The following table gives distance to the site's neighbours and change in volume per atom for 20 point defects in crystals that contain germanium. The values were obtained with MACE-MPA-0, as implemented in MACE.

| crystal | crystal structure | defect | mean distance to neighbours (Å) | change in volume (%) |
|---|---|---|---|---|
| MgGeN2 | P3m1 | Sb-doped, −0.5% biaxial strain in the (0001) plane, cell of 36 atoms | 1.94 | 1.1 |
| GeSnO4 | P-42_1m | Ag-doped, cell of 24 atoms | 2.11 | 0.1 |
| Al4GeO8 | C2/m | 12.5% Zn | 1.93 | 1.8 |
| GePb3C2 | P3m1 | 25% B | 2.34 | 1.4 |
| Si3Ge2C | P3m1 | 5.56% Sb | 2.53 | 2.0 |
| Zr2TiGeO8 | Cm | 4.17% N | 2.05 | 0.3 |
| Si3Ge | R3m | P-doped, +4.5% biaxial strain in the (0001) plane, cell of 28 atoms | 2.45 | -0.7 |
| SiGe3C4 | P-43m | Sb-doped, cell of 32 atoms | 2.15 | 2.8 |
| Ge2SiN4 | spinel | In-doped, cell of 28 atoms | 2.17 | 2.9 |
| SiGe2Sn | P3m1 | B-doped, cell of 36 atoms | 2.22 | -1.7 |
| Ge2SnTeSe2 | P3m1 | 25% P | 2.76 | -6.5 |
| Si5Ge6Sn | P-4m2 | 20% Al | 2.50 | 2.2 |
| Si4Ge3C | R3m | 6.25% In | 2.56 | 1.9 |
| Co3GeSnS2 | R-3m | Sb-doped, cell of 28 atoms | 2.72 | 1.5 |
| Si5Ge | Pm | 5% Ga | 2.40 | 0.8 |
| Ge2SnTe2Se | P3m1 | S-doped, cell of 24 atoms | 2.52 | -2.5 |
| Si3Ge7 | R3m | 11.1% Mn | 2.43 | 0.4 |
| SiGeN2O | Cm | 12.5% S | 2.21 | 4.8 |
| Si3Ge5Sn2 | I-4m2 | B-doped, cell of 30 atoms | 2.14 | -2.8 |
| Ge3N4 | P31c | Si-doped, cell of 28 atoms | 2.36 | 2.4 |

For these crystals, the distance to the site's neighbours and the change in volume per atom appear unrelated. A similar distance to the site's neighbours does not imply a similar change in volume per atom: B-doped SiGe2Sn and SiGeN2O with 12.5% S have 2.22 Å and 2.21 Å in the first, but -1.7 % and 4.8 % in the second.